Table: surface energy, band gap and maximum atomic spin moment of films that contain copper

This table holds surface energy, band gap and maximum atomic spin moment of 7 films that contain copper, each computed with r2SCAN using VASP.

```
crystal           crystal structure    film  surface energy (J/m²)  band gap (eV)  max. spin moment of an atom (μB)
MgCuO3(0001)                    R-3   4.6 Å                    1.2          0.000                             0.484
Rb2CuBr2Cl2(001)               Cmce   7.1 Å                    0.2          1.056                             0.516
Nb2Cu3O8(001)                   P-1  17.3 Å                    1.0          0.733                             0.658
Zn2CuAs2O8(001)                 P-1  18.8 Å                    0.4          1.533                             0.671
Na2CuF4(010)                 P2_1/c   4.6 Å                    0.4          2.370                             0.735
CoCuSn2(10-10)                P-3m1   3.4 Å                    0.9          0.000                             1.886
CrCuS2(11-20)                   R3m   5.2 Å                    0.8          0.000                             3.319
```

The maximum atomic spin moment ranges from 0.484 μB for MgCuO3(0001) to 3.319 μB for CrCuS2(11-20). Across these entries the surface energy and the maximum atomic spin moment vary without a clear pattern between them. Crystals that contain oxygen, 3 in all, show a mean maximum atomic spin moment of 0.604 μB. For the others the mean is 1.614 μB.